For 8 crystals that contain aluminium, the table gives the shear modulus, maximum zone-centre phonon frequency without LO shift and bulk modulus as calculated with PET-MAD-S 1.6 in UPET 0.3.1.

\begin{tabular}{lrrr}
\hline
crystal & shear modulus (GPa) & max. phonon at Γ, no LO shift (cm⁻¹) & bulk modulus (GPa) \\
\hline
Al2Sn (Immm) & 12 & 284.2 & 63.14 \\
LiLu4AlSe8 (F-43m) & 25 & 327.8 & 54.73 \\
AlGa2In3As6 (P3m1) & 32 & 367.7 & 60.47 \\
Al3SbAsP (P3m1) & 36 & 415.9 & 64.22 \\
Al3Ga3As5N (Pm) & 45 & 609.5 & 75.51 \\
TiNbAl4 (Amm2) & 78 & 364.1 & 114.12 \\
InAlN2 (P3m1) & 84 & 782.9 & 170.49 \\
Sc3AlN4 (I4/mmm) & 170 & 612.4 & 210.01 \\
\hline
\end{tabular}

The highest maximum zone-centre phonon frequency without LO shift in the table belongs to InAlN2, the lowest maximum zone-centre phonon frequency without LO shift to Al2Sn. As a tendency, the shear modulus is higher in those crystals whose maximum zone-centre phonon frequency without LO shift is higher. Compare Al3SbAsP and TiNbAl4: the first has the higher maximum zone-centre phonon frequency without LO shift, 415.9 cm⁻¹ against 364.1 cm⁻¹, but its shear modulus is lower, 36 GPa against 78 GPa. Taking the 3 crystals that contain nitrogen as a group, their mean maximum zone-centre phonon frequency without LO shift is 668.3 cm⁻¹, against 351.9 cm⁻¹ for all others.

Not all of the crystals considered here are known to be obtainable, since calculations of this kind cannot decide the question, and some exist only on paper.